For 11 crystals that contain boron, the density and volume per atom given below were calculated with PET-MAD-S 1.6 in UPET.

| crystal | density (g/cm³) | volume per atom (Å³) |
|---|---|---|
| B2AsP (Cm) | 4.18 | 12.657 |
| ThTiB4 (Cmmm) | 7.97 | 11.225 |
| Sc2BN3 (P4/mmm) | 3.81 | 10.361 |
| AlB4Sb5 (R3m) | 5.64 | 20.007 |
| Pd3B (Pnma) | 10.72 | 12.779 |
| B3SbAs2 (Imm2) | 5.58 | 15.067 |
| Mg6Al3BS12 (Pm) | 2.35 | 20.010 |
| CuBC4N4 (P-43m) | 1.90 | 15.632 |
| AlBN2 (Pmn2_1) | 3.42 | 7.998 |
| TiNbB (P3m1) | 5.84 | 14.355 |
| GaBP2 (Ima2) | 3.77 | 15.708 |

At the top of the density scale stands Pd3B with 10.72 g/cm³, at the bottom CuBC4N4 with 1.90 g/cm³. Across the table, the volume per atom varies without evident dependence on the density.

Density equals the mean atomic mass divided by the volume per atom. With mass in u and volume in Å³, multiplying by 1.6605 gives the density in g/cm³. Splitting the table into the 3 crystals that contain nitrogen and the rest gives a mean density of 3.04 g/cm³ for the first group and 5.76 g/cm³ for the second. With a density of 3.81 g/cm³, Sc2BN3 nearly matches GaBP2 at 3.77 g/cm³, yet the volume per atom differs markedly, 10.361 Å³ against 15.708 Å³.